For 8 crystals of four elements, volume per atom, minimum optical phonon frequency and maximum zone-centre phonon frequency without LO shift were computed with HSE06, using the unnamed code, and are collected below.

| crystal | structure | volume per atom (Å³) | min. optical phonon at Γ (cm⁻¹) | max. phonon at Γ, no LO shift (cm⁻¹) |
|---|---|---|---|---|
| NiCuPdSb | Pmmm | 14.446 | 78.6 | 212 |
| Zn2GaAgSe4 | I-42m | 24.104 | 48.9 | 250 |
| GaInCu2S4 | I-4 | 20.229 | 74.7 | 343 |
| HfZnCu2S4 | I-42m | 20.234 | 67.4 | 373 |
| CdCu2SiS4 | Pmn2_1 | 19.484 | 54.3 | 531 |
| La2AlInO6 | R-3 | 12.379 | 46.1 | 709 |
| ZrTa2SiC4 | P3m1 | 13.559 | 65.8 | 721 |
| KBaTi2O6 | Fm-3m | 12.334 | -400.4 | 772 |

There is a general tendency for a higher maximum zone-centre phonon frequency without LO shift to come with a smaller volume per atom. An exception is HfZnCu2S4 against NiCuPdSb. Its maximum zone-centre phonon frequency without LO shift is higher (373 cm⁻¹ against 212 cm⁻¹), yet its volume per atom is larger (20.234 Å³ against 14.446 Å³). The largest volume per atom in the table belongs to Zn2GaAgSe4 (24.104 Å³), the smallest volume per atom to KBaTi2O6 (12.334 Å³). Mean volume per atom: 19.982 Å³ for the 3 crystals that contain sulfur, 15.364 Å³ for all others.

Where the table lists a negative phonon frequency, read it as imaginary. Such a mode means that this form of the structure is not stable. Calculations of this type leave open whether all these crystals can be made, and a number of them exist only on paper.